SevenNet calculations with SevenNet-l3i5 give the formation energy, maximum zone-centre phonon frequency without LO shift, volume per atom and minimum optical phonon frequency of the 13 crystals of two elements listed here.

```
crystal	structure	formation energy (eV/atom)	max. phonon at Γ, no LO shift (cm⁻¹)	volume per atom (Å³)	min. optical phonon at Γ (cm⁻¹)
Cr3Pt	P6_3/mmc	-0.08	302.6	12.8	-38.2
Si3Sn7	R3m	0.11	404.5	31.2	23.7
Si11Pb	P3m1	0.14	461.4	22.2	36.8
Ge3Pb	P-4m2	0.15	213.7	28.3	51.1
Ca3In2	P4/mbm	-0.40	156.9	32.1	52.4
NiW	R-3m	0.13	251.7	13.8	74.1
Zr3O2	R-3c	-2.09	499.6	14.6	104.7
Cu3Au	Cu3Au type	-0.04	201.7	13.4	109.3
ScCo2	cubic Laves	-0.39	256.9	13.6	110.9
Al4Ni3	C2/m	-0.48	404.4	14.1	118.3
CoRh	WC type	0.08	314.6	12.6	138.3
GeO2	rutile	-1.61	793.2	9.7	155.1
CoSi	P2_13	-0.63	409.3	10.9	175.3
```

Minimum optical phonon frequency and volume per atom tend to move in opposite directions across the table. Compared with Cr3Pt, Zr3O2 has a higher minimum optical phonon frequency, 104.7 cm⁻¹ against −38.2 cm⁻¹, but a larger volume per atom, 14.6 Å³ against 12.8 Å³. Imaginary phonon frequencies appear in the table with a negative sign. Their presence indicates that this form of the structure is not stable.